# Tantalum vacancies compared by defect formation energy, density of states near the Fermi level, outward shift of the neighbours and maximum shift of a host atom

The table below lists the defect formation energy, density of states near the Fermi level, outward shift of the neighbours and maximum shift of a host atom of 7 tantalum vacancies, all calculated with LDA in the unnamed plane-wave code.

| crystal | crystal structure | defect | defect formation energy (eV) | DOS within 0.4 eV of the Fermi level (states/eV per atom) | mean outward shift of neighbours (Å) | max. shift of a host atom (Å) |
|---|---|---|---|---|---|---|
| Ta4GeC3 | P-43m | Ta vacancy, cell of 63 atoms | 3.933 | 0.417 | 0.11 | 0.506 |
| TaC | WC type | Ta vacancy, cell of 35 atoms | 4.748 | 0.570 | 0.17 | 0.182 |
| TaNbN2 | Imm2 | Ta vacancy, cell of 31 atoms | 3.946 | 0.222 | 0.12 | 0.141 |
| HfTa2C3 | Immm | Ta vacancy, cell of 29 atoms | 5.787 | 0.241 | 0.09 | 0.116 |
| TaNbRu6 | C2/m | Ta vacancy, cell of 31 atoms | 4.136 | 1.099 | -0.08 | 0.105 |
| Ta2Nb4C3 | Cm | Ta vacancy (site 2 of 2), cell of 26 atoms | 5.194 | 0.511 | 0.09 | 0.091 |
| TaRe | Cmmm | Ta vacancy, cell of 31 atoms | 3.062 | 0.595 | -0.05 | 0.080 |

There is a general tendency in the table for a larger outward shift of the neighbours to go along with a larger maximum shift of a host atom. The tendency does not hold everywhere. Compared with the Ta vacancy in Ta4GeC3, the Ta vacancy in TaC has a larger outward shift of the neighbours (0.17 Å against 0.11 Å) but a smaller maximum shift of a host atom (0.182 Å against 0.506 Å). The largest maximum shift of a host atom belongs to the Ta vacancy in Ta4GeC3 (0.506 Å), while the Ta vacancy in TaRe has the smallest (0.080 Å). All defects are treated as neutral, with energies given for atoms exchanged with the pure elements.